Crystals that contain oxygen compared by effective hole mass and minimum direct gap

The table lists the effective hole mass and minimum direct gap of 13 crystals that contain oxygen, all calculated with rVV10 in the unnamed code.

| crystal | hole mass (mₑ) | minimum direct gap (eV) |
|---|---|---|
| CaO (rock salt) | 0.847 | 3.968 |
| W3Te5O (Cm) | 0.928 | 0.826 |
| GeSnO2 (Cmc2_1) | 1.134 | 2.130 |
| ZnGeO2 (P2_1/m) | 1.258 | 1.602 |
| MgSnO2 (P4mm) | 1.730 | 1.977 |
| WMo3O12 (Pm) | 1.770 | 2.327 |
| Y2Ge2O5 (P-3m1) | 1.811 | 0.968 |
| H2C7O6 (P-1) | 1.921 | 1.962 |
| PbO (P6_3mc) | 2.071 | 1.822 |
| PbSeO3 (P2_1/m) | 2.101 | 2.732 |
| H15C14SO (P-1) | 2.227 | 0.743 |
| CO2 (Pnma) | 3.663 | 6.355 |
| LiCoH4O4 (P-1) | 5.617 | 1.182 |

CO2 reaches the largest minimum direct gap in the table (6.355 eV), while H15C14SO has the smallest (0.743 eV). We find no clear link between the minimum direct gap and the effective hole mass for this set of crystals.